Calculated electron affinity, ionisation energy and minimum direct gap are given for 9 films that contain chlorine, using LDA as implemented in GPAW. Before the present calculations, each structure was relaxed with r2SCAN.

```
crystal        crystal structure    film  electron affinity (eV)  ionisation energy (eV)  minimum direct gap (eV)
YH2Cl(11-20)              P6/mmm  15.2 Å                   4.040                   4.682                      0.6
CsTlICl(110)                P4mm  13.7 Å                   2.364                   5.222                      2.9
AgCl(001)              rock salt  16.6 Å                   5.035                   5.753                      2.0
Cd2PCl(11-20)               P3m1   4.3 Å                   4.174                   5.894                      2.1
KClO3(11-20)                 R3m  17.1 Å                   1.256                   6.468                      5.2
CaCl2(001)                  Pnnm  10.3 Å                   2.152                   6.946                      4.9
CsClO4(001)                F-43m  16.2 Å                   1.911                   7.296                      5.4
PbCl2(010)                  Pnma   4.5 Å                   4.347                   7.423                      3.1
CdCl2(001)                  Pnnm   9.7 Å                   5.358                   7.549                      2.2
```

Across the set, minimum direct gap spans 0.6 eV (YH2Cl(11-20)) to 5.4 eV (CsClO4(001)). In general, electron affinity falls as minimum direct gap rises in this set. Compared with YH2Cl(11-20), CdCl2(001) has a larger minimum direct gap (2.2 eV versus 0.6 eV) and yet a larger electron affinity (5.358 eV versus 4.040 eV).